### Minimum direct gap, ionisation energy and surface energy of films that contain sodium

We calculate the minimum direct gap, ionisation energy and surface energy of 10 films that contain sodium with LDA, running VASP 6.6.1, and collect the results in this table.

| crystal | crystal structure | film | minimum direct gap (eV) | ionisation energy (eV) | surface energy (J/m²) |
|---|---|---|---|---|---|
| NaAlSi(100) | P4/nmm | 4.1 Å | 0.290 | 3.40 | 0.757 |
| NaSnP(11-20) | P6_3mc | 3.8 Å | 0.717 | 4.00 | 0.602 |
| NaLuS2(11-20) | R-3m | 5.7 Å | 1.684 | 4.81 | 1.164 |
| Na2Te(111) | antifluorite | 12.3 Å | 2.135 | 4.32 | 0.241 |
| Na4Br2O(001) | I4/mmm | 14.5 Å | 2.149 | 4.49 | 0.221 |
| Na2S(110) | antifluorite | 15.8 Å | 2.328 | 4.84 | 0.488 |
| KNaH2(110) | P4/mmm | 12.8 Å | 2.582 | 3.86 | 0.162 |
| NaNbO3(11-20) | R3c | 10.8 Å | 2.637 | 6.87 | 1.174 |
| Na2SO4(010) | Fddd | 11.9 Å | 4.567 | 6.79 | 0.542 |
| Cs2NaScF6(110) | Fm-3m | 9.1 Å | 6.009 | 8.05 | 0.485 |

The data show a tendency for the minimum direct gap to follow the ionisation energy, so crystals with a higher ionisation energy mostly show a larger minimum direct gap. Compare NaLuS2(11-20) with KNaH2(110): NaLuS2(11-20) has a higher ionisation energy (4.81 eV against 3.86 eV), and still its minimum direct gap is smaller (1.684 eV against 2.582 eV). The table's highest ionisation energy belongs to Cs2NaScF6(110) (8.05 eV), its lowest to NaAlSi(100) (3.40 eV).